### The density, minimum direct gap and volume per atom of crystals that contain fluorine

The following table holds results for 18 crystals that contain fluorine, namely their density, minimum direct gap and volume per atom. These were computed with PBE in GPAW. The mean atomic mass follows from the formula of each crystal, so it is known before any calculation is run.

| crystal | structure | density (g/cm³) | minimum direct gap (eV) | mean atomic mass (u) | volume per atom (Å³) |
|---|---|---|---|---|---|
| Sr2SbF | P4/mmm | 4.36 | 0.2 | 79.0 | 30.07 |
| SrAgOF | P4/nmm | 6.01 | 0.4 | 57.6 | 15.93 |
| FeF2 | rutile | 4.11 | 0.4 | 31.3 | 12.63 |
| CsCuF2 | R-3m | 5.35 | 0.4 | 58.6 | 18.18 |
| YTeF | P4/nmm | 6.28 | 0.5 | 78.5 | 20.75 |
| NiF2 | P4_2/mnm | 4.66 | 1.3 | 32.2 | 11.50 |
| InOF | R-3m | 6.79 | 1.7 | 49.9 | 12.21 |
| MnF2 | P4_2/mnm | 3.78 | 2.2 | 31.0 | 13.61 |
| SrCuF3 | P2/m | 3.21 | 2.5 | 41.6 | 21.52 |
| CdF2 | Pnma | 6.45 | 2.8 | 50.1 | 12.90 |
| RbAgGeF6 | P3m1 | 4.09 | 3.0 | 42.2 | 17.15 |
| CsSnPbF5 | Fmmm | 5.21 | 3.3 | 69.2 | 22.08 |
| PbClF | P4/nmm | 6.88 | 3.4 | 87.2 | 21.06 |
| PbClF | P6_3/mmc | 6.61 | 3.6 | 87.2 | 21.91 |
| SnPbF4 | P2_1 | 5.76 | 3.6 | 67.0 | 19.31 |
| ScInF6 | P-3m1 | 4.43 | 4.1 | 34.2 | 12.83 |
| PbF2 | Pnma | 8.03 | 4.5 | 81.7 | 16.89 |
| BaCaF4 | P4/mmm | 4.09 | 6.4 | 42.2 | 17.16 |

The two ends of the minimum direct gap column are BaCaF4, whose value of 6.4 eV is the largest, and Sr2SbF, whose value of 0.2 eV is the smallest. The values in the table do not show any clear tendency linking the mean atomic mass with the minimum direct gap. A similar mean atomic mass does not mean a similar minimum direct gap here. The mean atomic mass is 41.6 u for SrCuF3 and 42.2 u for BaCaF4, while the minimum direct gap is 2.5 eV and 6.4 eV. Taken together, the 3 crystals in the table that contain strontium have a mean minimum direct gap of 1.0 eV. For the other crystals, the mean is 2.7 eV.

Because volumes from PBE are usually slightly larger than measured, the resulting densities tend to be slightly too low. Calculations of this kind do not show whether all of these crystals can be made, and some of them exist only on paper.